Calculated minimum optical phonon frequency, transverse speed of sound and volume per atom of crystals of space group R-3

The table lists the minimum optical phonon frequency, transverse speed of sound and volume per atom of 15 crystals of space group R-3, calculated with PET-OMat-S in UPET.

| crystal | min. optical phonon at Γ (cm⁻¹) | transverse speed of sound (km/s) | volume per atom (Å³) |
|---|---|---|---|
| NbAg2BiO6 | 45 | 2.7 | 13.4 |
| MgRuO3 | 132 | 3.0 | 10.7 |
| LiAlC2O6 | 205 | 4.1 | 9.0 |
| TiFeBi2O6 | 79 | 2.3 | 13.0 |
| KAlC2O6 | 125 | 3.8 | 11.9 |
| CaLi3MnP3 | 118 | 3.3 | 18.0 |
| MgCdC2S6 | -57 | 2.5 | 19.8 |
| ScVB2O6 | 208 | 4.7 | 9.9 |
| AlRuBi2O6 | 94 | 2.6 | 11.9 |
| LaFe2BiO6 | 57 | 2.8 | 15.4 |
| La2AlFeO6 | 46 | 3.7 | 11.5 |
| CsAlC2O6 | 64 | 3.0 | 13.5 |
| RbAlC2O6 | 87 | 3.4 | 12.6 |
| Ni5AuSn6 | 68 | 2.0 | 18.4 |
| NbAl10Mo | 148 | 4.5 | 15.8 |

A higher minimum optical phonon frequency is, for the most part, accompanied by a higher transverse speed of sound. The tendency does not hold for AlRuBi2O6 and La2AlFeO6. Although AlRuBi2O6 has a higher minimum optical phonon frequency (94 cm⁻¹, compared with 46 cm⁻¹), its transverse speed of sound is lower: 2.6 km/s against 3.7 km/s.

Averaged over the 4 crystals that contain bismuth, the transverse speed of sound is 2.6 km/s. Over the remaining crystals it is 3.5 km/s. For KAlC2O6 3.8 km/s, RbAlC2O6 3.4 km/s, CsAlC2O6 3.0 km/s, the transverse speed of sound decreases each time the changing element is replaced by the one below it in the group.

Negative entries in the table denote imaginary frequencies. Their presence shows that the structure is not stable in this form.